Each row of the table is one of 16 films that contain zirconium. The columns give work function and density of states near the Fermi level, calculated with PBEsol and the program GPAW 26.7.0.

| crystal | crystal structure | film | work function (eV) | DOS within 0.2 eV of the Fermi level (states/eV per atom) |
|---|---|---|---|---|
| Zr2CN(100) | P4/nmm | 6.5 Å | 3.10 | 0.46 |
| Zr4Ta6C5(11-20) | – | 8 Å, Zr at the surface | 3.16 | 0.88 |
| LiZr(100) | P4/nmm | 4.5 Å | 3.33 | 1.08 |
| Zr2Au(101) | I4/mmm | 12.6 Å | 3.40 | 0.81 |
| ZrWC(11-20) | P3m1 | 4.7 Å | 3.40 | 0.62 |
| ZrHfCN(11-20) | R3m | 4.9 Å | 3.45 | 0.42 |
| Zr2AsN(110) | – | 8 Å, As at the surface | 3.59 | 0.49 |
| ZrTa2(100) | I4/mmm | 6.7 Å | 3.74 | 1.52 |
| ZrAgGe(001) | I4/mmm | 7.2 Å | 3.85 | 0.37 |
| ZrVP(001) | Pnma | 15.6 Å | 3.88 | 0.67 |
| ZrHfAu(001) | – | 12 Å, Zr at the surface | 4.07 | 1.14 |
| ZrPt(001) | Cmcm | 8.5 Å | 4.16 | 0.78 |
| ZrHfZn(110) | I4mm | 11.4 Å | 4.24 | 0.99 |
| ZrGaH3(001) | Cmcm | 5.5 Å | 4.27 | 0.27 |
| ZrAu2(110) | I4/mmm | 12.5 Å | 4.45 | 0.49 |
| Zr3Ti2B10(11-20) | – | 8 Å, Ti at the surface | 4.61 | 0.46 |

Look at the column for the work function. Its largest entry, 4.61 eV, is that of Zr3Ti2B10(11-20). Its smallest entry, 3.10 eV, is that of Zr2CN(100). Sorting by the density of states near the Fermi level does not put the work function in any clear order. The two quantities appear unrelated here. Some crystals here contain carbon, namely 4 of them. Their work function averages 3.28 eV. The rest average 3.97 eV.